# Densities of states near the Fermi level for a set of crystals that contain niobium

Listed here are the densities of states near the Fermi level of 12 crystals that contain niobium, as obtained from LDA calculations run in FLEUR. Structural relaxation was done beforehand, with PBEsol. Mind that the mean atomic mass is not calculated here. It is fixed by the chemical formula.

```
crystal	structure	DOS within 0.2 eV of the Fermi level (states/eV per atom)	mean atomic mass (u)
Nb7Mo	I4/mmm	1.27	93.29
TiNbO4	P-4m2	0.79	34.13
Ti2Nb2VN5	I4mm	0.51	40.25
NbAs	NiAs type	0.49	83.91
TaNbW2Mo2	Amm2	0.48	138.91
NbSiC2	P6_3mc	0.41	36.25
ZrNb4C2N3	R3m	0.40	52.89
Ta2NbCN2	P3m1	0.40	82.47
Hf2Nb2AlN5	I4/mmm	0.31	63.98
CaNbO3	cubic perovskite	0.23	36.20
Ta2NbCN2	Amm2	0.23	82.47
TaNb2N3	P-6m2	0.10	68.13
```

The mean atomic mass does not follow the density of states near the Fermi level in any clear way here. The density of states near the Fermi level ranges from 0.10 states/eV per atom for TaNb2N3 to 1.27 states/eV per atom for Nb7Mo. Averaged over the 6 crystals that contain nitrogen, the density of states near the Fermi level is 0.33 states/eV per atom. The remaining crystals give a mean of 0.61 states/eV per atom.